Using the unnamed code with PBEsol, we calculated the electron affinity, band gap and surface energy of 16 films with (11-20) faces that contain oxygen. Here are the numbers.

```
crystal	crystal structure	film	electron affinity (eV)	band gap (eV)	surface energy (J/m²)
AlInCO(11-20)	P3m1	6.9 Å	4.8	0.17	0.6
CoAs2O6(11-20)	P-31m	4.8 Å	6.0	0.24	1.1
Y2ZnNiO6(11-20)	R-3	8.1 Å	5.9	0.33	1.2
InCuO2(11-20)	R-3m	5.0 Å	4.3	0.39	1.0
BaNiO3(11-20)	P6_3mc	11.2 Å	4.1	0.63	0.9
InAgO2(11-20)	R-3m	4.9 Å	4.5	0.66	1.0
NaBiO3(11-20)	R-3	8.4 Å	5.9	0.95	0.9
SrBiSbO6(11-20)	P312	8.2 Å	5.9	1.02	1.1
InBiO3(11-20)	R3c	8.8 Å	3.9	1.96	1.0
LiSbO3(11-20)	R-3	5.2 Å	5.0	1.96	1.0
ScInO3(11-20)	R3c	8.1 Å	4.5	2.09	1.4
CaSnO3(11-20)	R-3	8.3 Å	4.2	2.15	1.2
AlBiO3(11-20)	R3c	10.7 Å	3.7	2.20	1.3
NaTaO3(11-20)	R3c	11.0 Å	3.5	3.04	1.2
LaAlO3(11-20)	R-3c	10.7 Å	2.6	3.74	1.4
SrTa2O6(11-20)	P-31m	7.9 Å	3.3	4.24	1.0
```

The band gap is largest for SrTa2O6(11-20) (4.24 eV) and smallest for AlInCO(11-20) (0.17 eV). On the whole, the band gap goes down as the electron affinity goes up: where the electron affinity is larger, the band gap is mostly smaller. For LiSbO3(11-20) against BaNiO3(11-20) it works the other way: the larger electron affinity belongs to LiSbO3(11-20) (5.0 eV against 4.1 eV), but the band gap of LiSbO3(11-20) is larger (1.96 eV against 0.63 eV).